For 18 crystals of space group P-3m1 we computed the formation energy and mean nearest-neighbour distance at the MACE-MPA-0 level in MACE 0.3.16. The results are given in the following table. The mean atomic mass needs no calculation of this kind, since the formula fixes it.

\begin{tabular}{lrrr}
\hline
crystal & formation energy (eV/atom) & mean atomic mass (u) & mean nearest-neighbour distance (Å) \\
\hline
SrZrAl2O6 & -3.05 & 32.9 & 1.9340 \\
La2YTi3O9 & -3.27 & 43.6 & 2.1132 \\
SrNb2Sn3O9 & -2.13 & 51.6 & 2.1209 \\
GaAg2BiO4 & -1.01 & 69.8 & 2.1322 \\
Nb2RuN3 & -0.43 & 54.8 & 2.1812 \\
Ba2SrCaNb2O9 & -2.93 & 48.8 & 2.1813 \\
Y3ScO6 & -3.49 & 40.8 & 2.2198 \\
CrFeP2 & -0.44 & 42.4 & 2.2670 \\
Ta3Nb3C2S4 & -0.55 & 81.2 & 2.3713 \\
Fe3Co4Ni2Si3 & -0.32 & 50.4 & 2.4165 \\
Li6I3N & -0.92 & 43.6 & 2.4951 \\
NiMo2 & 0.25 & 83.5 & 2.6519 \\
CoCu2Ag3Sn6 & 0.03 & 101.8 & 2.6855 \\
VMoTe2 & 0.06 & 100.5 & 2.7390 \\
Cu3IBr2 & -0.13 & 79.6 & 2.7565 \\
TaNb2Ru9 & -0.14 & 106.4 & 2.7683 \\
SrZn2Sb2 & -0.49 & 92.4 & 2.8560 \\
Sr2CaTe3 & -1.74 & 99.7 & 3.2888 \\
\hline
\end{tabular}

- The formation energy is highest for NiMo2 (0.25 eV/atom) and lowest for Y3ScO6 (-3.49 eV/atom).
- Crystals with a higher formation energy tend to have a higher mean atomic mass as well, though not in every case.
- The trend does not hold for Fe3Co4Ni2Si3 and Sr2CaTe3. The formation energy is -0.32 eV/atom for Fe3Co4Ni2Si3 and -1.74 eV/atom for Sr2CaTe3, while the mean atomic mass is 50.4 u for Fe3Co4Ni2Si3, which is lower than the 99.7 u of Sr2CaTe3.
- On average, the formation energy is -2.65 eV/atom for the 6 crystals that contain oxygen and -0.40 eV/atom for all others.